**Computed distance to the site's neighbours, change in volume per atom and maximum gap near the Fermi level of selected point defects in crystals that contain tin**

This table collects calculated distance to the site's neighbours, change in volume per atom and maximum gap near the Fermi level for 16 point defects in crystals that contain tin. The calculations were carried out in VASP with r2SCAN.

```
crystal,crystal structure,defect,mean distance to neighbours (Å),change in volume (%),max. gap near the Fermi level (eV)
SnO2,Pa-3,"P-doped, cell of 24 atoms",2.169,8.15,0.7
Si3Ge5Sn2,Imm2,"Bi-doped, cell of 30 atoms",2.740,3.70,0.3
GeSn3O8,Pmmm,"Bi-doped, cell of 24 atoms",2.163,3.51,0.9
Si2GeSnO8,P1,"Al-doped, cell of 24 atoms",1.738,3.01,3.5
Sr2ZrSnO6,I4/m,16.7% N,2.118,2.16,3.3
SnSiO4,Pc,12.5% N,1.743,1.94,2.0
SnSe,rock salt,25% Bi,3.029,1.91,0.3
Cu2ZnSnSe4,I-42m,"Ag-doped, cell of 32 atoms",2.597,1.63,0.3
ThPdSn,half-Heusler,"La-doped, cell of 24 atoms",3.010,0.41,0.4
ZnSnP2,I-42d,"In-doped, cell of 32 atoms",2.536,-0.17,1.2
ZnSnO3,R32,"Al-doped, cell of 40 atoms",1.977,-0.21,1.8
Si4SnC5,I-4m2,"N-doped, cell of 50 atoms",1.935,-0.50,1.4
Si7Sn,I-42m,"P-doped, cell of 32 atoms",2.352,-0.67,0.5
Si3Sn,R3m,"Al-doped, cell of 28 atoms",2.428,-1.49,0.2
SiGe2Sn3N8,Pm,16.7% V,1.865,-1.94,1.1
CdCu2SnTe4,I-42m,25% S,2.419,-8.15,0.4
```

Al-doped Si2GeSnO8 comes out with the largest maximum gap near the Fermi level in the table, 3.5 eV, whilst Al-doped Si3Sn has the smallest maximum gap near the Fermi level, 0.2 eV. The data suggest that the distance to the site's neighbours tends to decrease as the maximum gap near the Fermi level increases, even if not every crystal follows this. La-doped ThPdSn and Al-doped Si3Sn are a case where the tendency fails, since La-doped ThPdSn has the larger maximum gap near the Fermi level (0.4 eV compared with 0.2 eV) but a distance to the site's neighbours that is larger (3.010 Å compared with 2.428 Å).